### Calculated change in volume per atom and gap between filled and empty levels across point defects in crystals that contain hafnium

The change in volume per atom and gap between filled and empty levels of 8 point defects in crystals that contain hafnium fill the table below. None of these numbers is measured. VASP computes them all with r2SCAN.

```
crystal,crystal structure,defect,change in volume (%),gap between filled and empty levels (eV)
Hf2N2O,C2/m,8.33% C,0.692,0.8
HfSiC2,R3m,"Al-doped, cell of 28 atoms",0.987,0.0
ZrHfTi2O8,Cm,25% Pd,0.852,1.9
HfSnS4,Imma,"Br-doped, cell of 24 atoms",2.498,0.0
Ba2ZrHfO6,P4/mmm,"Ca-doped, cell of 30 atoms",-0.891,4.0
HfTi3O8,P2,"Sn-doped, cell of 24 atoms",1.671,3.2
HfCoBi,half-Heusler,"Ni-doped, cell of 24 atoms",0.370,0.0
Hf2GeSnO8,Immm,"Ta-doped, cell of 36 atoms",0.104,0.0
```

The 5 crystals that contain oxygen have a mean gap between filled and empty levels of 2.0 eV, while the others average 0.0 eV. The gap between filled and empty levels and the change in volume per atom show no clear relation in this table.